## Sulfur-doped crystals and their density of states near the Fermi level, distance to the site's neighbours and change in volume per atom

This table covers 18 sulfur-doped crystals. It gives their density of states near the Fermi level, distance to the site's neighbours and change in volume per atom, calculated with PBEsol. The program was Quantum ESPRESSO 7.5.

```
crystal     crystal structure                                                            defect  DOS within 0.4 eV of the Fermi level (states/eV per atom)  mean distance to neighbours (Å)  change in volume (%)
Ga3AsN2                  P3m1                                         S-doped, cell of 24 atoms                                                      0.156                             2.40                   6.2
Ga2AsN                    R3m                                         S-doped, cell of 28 atoms                                                      0.139                             2.52                   4.9
Zr3Hf2NbN6               P2/m                                         S-doped, cell of 24 atoms                                                      0.327                             2.46                   3.9
TiN                 rock salt                                         S-doped, cell of 32 atoms                                                      0.402                             2.31                   3.7
Hf2CN                    P2/m                                         S-doped, cell of 24 atoms                                                      0.251                             2.44                   3.7
TiNbB4                 P6/mmm                                         S-doped, cell of 24 atoms                                                      0.351                             1.92                   3.2
TaNbN                    P31m                                         S-doped, cell of 27 atoms                                                      0.462                             2.30                   3.1
Ti2InN               P6_3/mmc                                         S-doped, cell of 32 atoms                                                      0.537                             2.26                   3.0
HfN                 rock salt                                         S-doped, cell of 32 atoms                                                      0.296                             2.43                   3.0
ZrN                 rock salt                                         S-doped, cell of 32 atoms                                                      0.320                             2.46                   3.0
Hf3NbN4                 Pm-3m                                         S-doped, cell of 32 atoms                                                      0.385                             2.39                   2.9
La2TiMoN4               P-6m2                                         S-doped, cell of 32 atoms                                                      0.295                             2.48                   2.8
Ta4CN                   P-3m1                                         S-doped, cell of 24 atoms                                                      0.408                             2.30                   2.7
NbN                   WC type                                         S-doped, cell of 36 atoms                                                      0.115                             2.33                   2.4
Sc3Te3N                 P-62m                                         S-doped, cell of 28 atoms                                                      0.265                             2.37                   1.7
HfC                    I4/mmm  S-doped, +1% biaxial strain in the (001) plane, cell of 32 atoms                                                      0.172                             2.45                   1.1
In2Pd3PCl                 R3m                                         S-doped, cell of 28 atoms                                                      0.404                             2.30                   0.3
AlIn2Sb2As               P3m1                                         S-doped, cell of 24 atoms                                                      0.146                             2.60                  -1.8
```

The density of states near the Fermi level and the distance to the site's neighbours tend to move in opposite directions. A higher density of states near the Fermi level usually comes with a smaller distance to the site's neighbours. Compare S-doped Zr3Hf2NbN6 and S-doped NbN. The density of states near the Fermi level of S-doped Zr3Hf2NbN6 is higher: 0.327 states/eV per atom against 0.115 states/eV per atom. But its distance to the site's neighbours is larger: 2.46 Å against 2.33 Å. The distance to the site's neighbours ranges from 1.92 Å for S-doped TiNbB4 to 2.60 Å for S-doped AlIn2Sb2As. Of the crystals listed, 4 contain titanium. Mean distance to the site's neighbours: 2.24 Å. Mean for the remainder: 2.41 Å.